For this exercise we take 17 films that contain magnesium and tabulate their surface energy, ionisation energy and band gap, values that were calculated with PBE using Quantum ESPRESSO.

| crystal | crystal structure | film | surface energy (J/m²) | ionisation energy (eV) | band gap (eV) |
|---|---|---|---|---|---|
| MgCdTe2(11-20) | P3m1 | 4.6 Å | 0.203 | 5.8 | 2.5 |
| MgCd2Te3(11-20) | P3m1 | 9.3 Å | 0.231 | 5.5 | 1.7 |
| MgZn4Te4Se(100) | Imm2 | 8.7 Å | 0.239 | 5.4 | 1.6 |
| MgZn4SeS4(11-20) | R3m | 5.9 Å | 0.389 | 6.1 | 2.6 |
| Mg5Se2S3(11-20) | R3m | 4.1 Å | 0.396 | 6.2 | 2.9 |
| Mg2Sn(111) | antifluorite | 7.9 Å | 0.437 | 3.5 | 0.4 |
| MgSnAs2(11-20) | R3m | 8.6 Å | 0.464 | 5.1 | 0.6 |
| MgSiAs2(010) | Pna2_1 | 8.4 Å | 0.494 | 5.3 | 1.3 |
| CaMgC4(010) | Cm | 5.5 Å | 0.517 | 5.9 | 2.5 |
| CaMgH4(100) | P2_1/m | 5.8 Å | 0.713 | 5.7 | 2.8 |
| Mg2ZnO3(100) | C2/m | 19.2 Å | 0.740 | 5.2 | 2.5 |
| Mg3Zn2O5(110) | I4/mmm | 8.6 Å | 0.746 | 5.0 | 2.1 |
| MgSnO3(0001) | R-3 | 14.3 Å | 0.834 | 6.1 | 2.8 |
| MgO(100) | P4_2/mnm | 8.3 Å | 0.906 | 5.5 | 3.1 |
| MgSnN2(11-20) | P-6m2 | 3.7 Å | 0.979 | 4.8 | 0.3 |
| MgSiO3(001) | C2/c | 5.0 Å | 1.032 | 5.8 | 3.2 |
| MgZrN2(10-10) | R-3m | 3.7 Å | 1.989 | 3.8 | 0.5 |

Of all the crystals in the table, MgSiO3(001) has the largest band gap, 3.2 eV, and MgSnN2(11-20) the smallest, 0.3 eV. As a rule, though not without exceptions, a higher ionisation energy goes together with a larger band gap in this table. A case that runs against it is CaMgC4(010), whose ionisation energy of 5.9 eV exceeds the 5.5 eV of MgO(100), while its band gap of 2.5 eV is smaller than the value for MgO(100), 3.1 eV.